Results for crystals that contain nitrogen: calculated minimum optical phonon frequency and c-axis lattice thermal conductivity at 300 K

The table below lists the minimum optical phonon frequency and c-axis lattice thermal conductivity at 300 K of 10 crystals that contain nitrogen, calculated with PET-MAD-S 1.6 in UPET 0.3.1.

```json
[
  {"crystal": "YAl2GaN4", "structure": "P-42m", "min. optical phonon at Γ (cm⁻¹)": 182.8, "c-axis lattice thermal conductivity at 300 K (W/(m K))": 40.9},
  {"crystal": "ScGaN2", "structure": "R-3m", "min. optical phonon at Γ (cm⁻¹)": 142.8, "c-axis lattice thermal conductivity at 300 K (W/(m K))": 3.0},
  {"crystal": "ZnSiN2", "structure": "R-3m", "min. optical phonon at Γ (cm⁻¹)": 110.8, "c-axis lattice thermal conductivity at 300 K (W/(m K))": 6.4},
  {"crystal": "ScGaN2", "structure": "P3m1", "min. optical phonon at Γ (cm⁻¹)": 150.2, "c-axis lattice thermal conductivity at 300 K (W/(m K))": 41.3},
  {"crystal": "Hf2N2O", "structure": "I4/mmm", "min. optical phonon at Γ (cm⁻¹)": 157.5, "c-axis lattice thermal conductivity at 300 K (W/(m K))": 10.9},
  {"crystal": "Mg3BN3", "structure": "P4/mmm", "min. optical phonon at Γ (cm⁻¹)": 158.6, "c-axis lattice thermal conductivity at 300 K (W/(m K))": 11.8},
  {"crystal": "Zr2N2O", "structure": "I4/mmm", "min. optical phonon at Γ (cm⁻¹)": 159.5, "c-axis lattice thermal conductivity at 300 K (W/(m K))": 15.3},
  {"crystal": "Al2GaN3", "structure": "I-4m2", "min. optical phonon at Γ (cm⁻¹)": 220.3, "c-axis lattice thermal conductivity at 300 K (W/(m K))": 88.6},
  {"crystal": "Zr3Ge3N8", "structure": "R-3m", "min. optical phonon at Γ (cm⁻¹)": 117.5, "c-axis lattice thermal conductivity at 300 K (W/(m K))": 10.3},
  {"crystal": "LuScInN3", "structure": "I4mm", "min. optical phonon at Γ (cm⁻¹)": 115.3, "c-axis lattice thermal conductivity at 300 K (W/(m K))": 10.6}
]
```

Of all entries, Al2GaN3 has the highest c-axis lattice thermal conductivity at 300 K and ScGaN2 (R-3m) the lowest c-axis lattice thermal conductivity at 300 K, at 88.6 W/(m K) and 3.0 W/(m K) respectively. For most pairs of crystals in the table, the one with the higher c-axis lattice thermal conductivity at 300 K also has the higher minimum optical phonon frequency.

ScGaN2 (P3m1) and Mg3BN3 go against this tendency. ScGaN2 (P3m1) has the higher c-axis lattice thermal conductivity at 300 K of the two (41.3 W/(m K) against 11.8 W/(m K)). Yet its minimum optical phonon frequency is lower: 150.2 cm⁻¹ against 158.6 cm⁻¹. LuScInN3 and ScGaN2 (R-3m) likewise do not follow the tendency. LuScInN3 shows the higher c-axis lattice thermal conductivity at 300 K, 10.6 W/(m K) compared with 3.0 W/(m K) for ScGaN2 (R-3m), but its minimum optical phonon frequency, 115.3 cm⁻¹, is lower than the 142.8 cm⁻¹ of ScGaN2 (R-3m). Of the crystals in the table, 4 contain gallium. Their c-axis lattice thermal conductivity at 300 K averages 43.4 W/(m K), against 10.9 W/(m K) for the others.